Below are 14 point defects in crystals that contain phosphorus. For each one, UPET 0.3.1 calculations at the PET-OMAD-S+D3(BJ) level give the distance to the site's neighbours and change in volume per atom shown.

| crystal | crystal structure | defect | mean distance to neighbours (Å) | change in volume (%) |
|---|---|---|---|---|
| Al2GaInP4 | P-4m2 | 25% Bi | 2.658 | 11.31 |
| Al3Ga2InAs3P3 | Cm | Sn-doped, cell of 36 atoms | 2.580 | 2.05 |
| AlGa2As2P | Imm2 | Sb-doped, cell of 30 atoms | 2.567 | 1.48 |
| Ga2InP3 | I-4m2 | 16.7% Si | 2.454 | 1.03 |
| Ga3In2As4P | I-4m2 | 12.5% Se | 2.603 | 0.80 |
| GaIn3SbP3 | Pmm2 | 16.7% Sn | 2.657 | 0.52 |
| Al7GaAs4P4 | Pmm2 | 12.5% Ge | 2.398 | 0.48 |
| MgGeP2 | I-42d | Al-doped, cell of 32 atoms | 2.331 | 0.22 |
| GaB3P2N2 | Cm | S-doped, cell of 32 atoms | 1.890 | −0.16 |
| AlP | zinc blende | S-doped, cell of 54 atoms | 2.411 | −0.18 |
| TaP | I4_1md | S-doped, cell of 36 atoms | 2.485 | −0.22 |
| GaP | wurtzite | Si-doped, −0.75% biaxial strain in the (0001) plane, cell of 36 atoms | 2.269 | −0.35 |
| AlGa3P4 | P-42m | 16.7% Si, +2.4% biaxial strain in the (001) plane | 2.307 | −0.97 |
| In2AsP | Pm | Si-doped, cell of 24 atoms | 2.336 | −2.33 |

As the change in volume per atom rises, the distance to the site's neighbours tends to rise too. S-doped GaB3P2N2 and Si-doped In2AsP go against the tendency. The change in volume per atom of S-doped GaB3P2N2 is larger (−0.16 %, compared with −2.33 %), and still its distance to the site's neighbours is smaller: 1.890 Å compared with 2.336 Å. Split the table into the 6 crystals that contain indium and the rest. The mean distance to the site's neighbours is 2.548 Å in the first group and 2.332 Å in the second. The distance to the site's neighbours is largest for Al2GaInP4 with 25% Bi, at 2.658 Å, and smallest for S-doped GaB3P2N2, at 1.890 Å.